Computed maximum atomic spin moment and gap between filled and empty levels across bismuth-doped crystals that contain oxygen

Each of the 11 bismuth-doped crystals that contain oxygen in the table was calculated with r2SCAN in VASP, and the columns give the resulting maximum atomic spin moment and gap between filled and empty levels. These calculations start from structures relaxed with another method, PBEsol.

| crystal | crystal structure | defect | max. spin moment of an atom (μB) | gap between filled and empty levels (eV) |
|---|---|---|---|---|
| VCr2O6 | P4_2/mnm | Bi-doped, cell of 36 atoms | 2.48 | 0.0 |
| HfSiGeSnO8 | Imm2 | Bi-doped, cell of 48 atoms | 0.15 | 0.0 |
| TiMnO3 | R3c | Bi-doped, cell of 40 atoms | 4.39 | 0.0 |
| V2Pb3O8 | C2 | Bi-doped, cell of 26 atoms | 0.29 | 0.0 |
| Si2GeSnO8 | Pm | Bi-doped, cell of 48 atoms | 0.17 | 0.2 |
| Sr3HfTi2O9 | Cmmm | Bi-doped, cell of 30 atoms | 0.20 | 0.3 |
| ZrO2 | Ccce | Bi-doped, +2% biaxial strain in the (110) plane, cell of 24 atoms | 0.17 | 0.4 |
| Li2TiSiO5 | P4/nmm | Bi-doped, cell of 36 atoms | 0.22 | 0.4 |
| TiSiO4 | F-43m | Bi-doped, cell of 24 atoms | 0.18 | 0.8 |
| SiGeO4 | C222_1 | Bi-doped, cell of 24 atoms | 0.26 | 0.9 |
| Y2Si2O7 | C2/m | Bi-doped, cell of 33 atoms | 0.33 | 1.0 |

The gap between filled and empty levels does not follow the maximum atomic spin moment in any clear way here. The 6 crystals that contain silicon have a mean gap between filled and empty levels of 0.6 eV, the others a mean of 0.1 eV.